Crystals of space group R3m that contain carbon: minimum direct gaps

This table holds calculated minimum direct gaps for 11 crystals of space group R3m that contain carbon. The method is PBE, and the program is CP2K 2026.2. Structure relaxation was done separately, with PBEsol. The column with the mean atomic mass needs no calculation. The formula fixes it.

```
crystal	minimum direct gap (eV)	mean atomic mass (u)
Si2C3	1.9	18.4
TiSi4C5	1.5	22.0
Si6GeC7	3.2	23.2
TiSiC2	1.4	25.0
VAlC2	1.5	25.5
Si7SnC8	2.4	25.7
Si6SnC7	2.4	26.5
HfSi4C5	1.3	35.1
ScAlTeC	0.8	52.9
GeSnCO	1.6	54.8
SnC	1.8	65.4
```

The minimum direct gap ranges from 0.8 eV for ScAlTeC up to 3.2 eV for Si6GeC7. In this table the mean atomic mass and the minimum direct gap show no clear relation.